The table below lists the distance to the site's neighbours and change in volume per atom of 18 point defects in crystals that contain magnesium, calculated with rigid-ion Morse in LAMMPS 22 Jul 2025.

```
crystal,crystal structure,defect,mean distance to neighbours (Å),change in volume (%)
MgZn2O3,Imm2,25% Mn,2.066,3.0
MgCoGeO4,Imma,"Sn-doped, cell of 28 atoms",2.024,2.6
Mg2SiO4,spinel,"Sn-doped, cell of 56 atoms",1.909,2.5
MgZn5O6,R3,"Mn-doped, cell of 24 atoms",2.065,1.4
Mg2Zn3O5,Cm,"Mn-doped, cell of 30 atoms",2.067,1.2
MgZn4O5,R3m,"Mn-doped, cell of 30 atoms",2.063,1.2
MgZn3O4,P3m1,"Mn-doped, cell of 32 atoms",2.051,1.1
MgZnO2,I-42d,"Mn-doped, +0.75% biaxial strain in the (001) plane, cell of 32 atoms",2.057,0.9
MgZnSi2O6,R3,"Ge-doped, cell of 40 atoms",1.873,0.9
Mg3Zn5O8,Amm2,10% Ni,1.976,0.1
Mg4GeSnO8,P3m1,"Zn-doped, cell of 28 atoms",2.250,-0.2
MgGeO3,R-3,"Zn-doped, cell of 40 atoms",2.142,-0.2
MgSiO3,C2/c,"Zn-doped, cell of 40 atoms",2.142,-0.2
Mg2Sn3O8,P6_3mc,"Zn-doped, cell of 26 atoms",2.029,-0.3
CaMgSi2O6,C2/c,"Zn-doped, cell of 40 atoms",2.124,-0.4
MgZnGe2O6,R3,"Si-doped, cell of 40 atoms",1.843,-0.9
Mg3ZnSn2O8,R-3m,"Ge-doped, cell of 28 atoms",1.734,-2.4
MgZnSnO4,Imma,"Ge-doped, cell of 28 atoms",1.730,-2.5
```

Sorting the crystals by change in volume per atom does not bring out any consistent trend in the distance to the site's neighbours. Averaged over the 4 crystals that contain tin, the change in volume per atom is −1.4 %. For the others, the average is 0.9 %.